## Calculated band gap, electron affinity and ionisation energy for films that contain tin

For 7 films that contain tin, the band gap, electron affinity and ionisation energy were computed at the PW91 level with SIESTA 5.4.2. The values are given in the table. Prior to these calculations, the structures were relaxed with PBEsol.

| crystal | crystal structure | film | band gap (eV) | electron affinity (eV) | ionisation energy (eV) |
|---|---|---|---|---|---|
| HfSnO4(100) | Cmmm | 10.2 Å | 1.1 | 6.2 | 7.3 |
| VSnO4(100) | Cmmm | 6.5 Å | 0.5 | 6.1 | 6.6 |
| SnSiO4(110) | C222_1 | 10.2 Å | 2.5 | 5.9 | 8.4 |
| Sn2SeS3(110) | Imm2 | 5.2 Å | 1.1 | 4.5 | 5.5 |
| ZnSnSbAs(11-20) | R3m | 4.3 Å | 0.7 | 4.1 | 4.9 |
| Si7Sn(010) | Cmm2 | 19.0 Å, H-capped | 0.4 | 4.0 | 4.3 |
| SnC(10-10) | wurtzite | 9.2 Å, H-capped | 2.1 | 2.3 | 4.5 |

The largest electron affinity in the table was found for HfSnO4(100), at 6.2 eV, and the smallest for SnC(10-10), at 2.3 eV. Crystals with a higher ionisation energy mostly showed a larger electron affinity as well. One deviation concerned SnSiO4(110) and HfSnO4(100). Although SnSiO4(110) had the higher ionisation energy, with 8.4 eV against 7.3 eV, its electron affinity (5.9 eV) was smaller than that of HfSnO4(100) (6.2 eV).